## Computed substitution energy and change in volume per atom for lutetium-doped crystals

We calculated the substitution energy and change in volume per atom of 8 lutetium-doped crystals with PET-OMat-S+D3(BJ) as implemented in UPET, and the table that follows reports the values obtained.

```
crystal	crystal structure	defect	substitution energy (eV)	change in volume (%)
WSe2	P6_3/mmc	Lu-doped, cell of 24 atoms	-0.503	2.3
InSe	P6_3/mmc	Lu-doped, cell of 32 atoms	-1.390	0.2
SrSc2O4	Cmcm	Lu-doped, cell of 42 atoms	-0.256	0.9
HfSe2	CdI2 type	Lu-doped, cell of 27 atoms	-0.314	1.1
Sr2GeS4	P2_1/m	Lu-doped, cell of 28 atoms	1.106	-2.7
ZrSe2	CdI2 type	Lu-doped, cell of 27 atoms	-0.186	1.0
ZnSnP2	I-42d	Lu-doped, cell of 40 atoms	-0.970	0.7
Sb2Te3	R-3m	Lu-doped, cell of 35 atoms	-2.906	0.5
```

Sorting the crystals by substitution energy does not bring their change in volume per atom into any recognizable order. All defects considered are neutral, with energies given for atoms exchanged with the pure elements.